## Change in volume per atom and distance to the site's neighbours of selected carbon-doped crystals that contain phosphorus

The change in volume per atom and distance to the site's neighbours of 14 carbon-doped crystals that contain phosphorus were determined by r2SCAN calculations in the unnamed code and are presented below.

```
crystal,crystal structure,defect,change in volume (%),mean distance to neighbours (Å)
Al2In2PN3,Cm,"C-doped, cell of 32 atoms",0.55,1.9553
Ga4PN3,P-43m,"C-doped, cell of 32 atoms",0.46,2.0074
AlGa5P3N3,P3m1,"C-doped, cell of 36 atoms",-0.19,2.0486
AlP,NiAs type,"C-doped, −0.5% biaxial strain in the (0001) plane, cell of 72 atoms",-0.29,2.1976
MgPt5P,P4/mmm,"C-doped, cell of 28 atoms",-0.59,2.4395
Al2AsP,P3m1,"C-doped, cell of 48 atoms",-2.11,2.0339
Nb4As3P,C2,"C-doped, cell of 32 atoms",-2.12,2.3984
K4PCl,R-3m,"C-doped, cell of 24 atoms",-2.38,3.1170
AlGa3P4,P-4m2,"C-doped, cell of 32 atoms",-2.98,2.0299
Ga2AsP,Pmn2_1,"C-doped, cell of 32 atoms",-3.10,2.0245
Al2Ga2AsPN2,P2,"C-doped, cell of 32 atoms",-3.27,1.9746
Ga3In4AsP6,Cm,"C-doped, cell of 28 atoms",-3.40,2.1366
Al2Ga2As3P,P-4m2,"C-doped, cell of 32 atoms",-3.41,2.0149
AlGa5P6,C222,"C-doped, cell of 24 atoms",-3.95,2.0291
```

Among the crystals considered, C-doped Al2In2PN3 has the largest change in volume per atom (0.55 %), while C-doped AlGa5P6 has the smallest (-3.95 %). Within this table, no clear relation between the distance to the site's neighbours and the change in volume per atom is apparent. The comparison of C-doped Ga4PN3 with C-doped AlGa3P4 is instructive: the distance to the site's neighbours is practically equal (2.0074 Å versus 2.0299 Å), while the change in volume per atom differs clearly (0.46 % versus -2.98 %).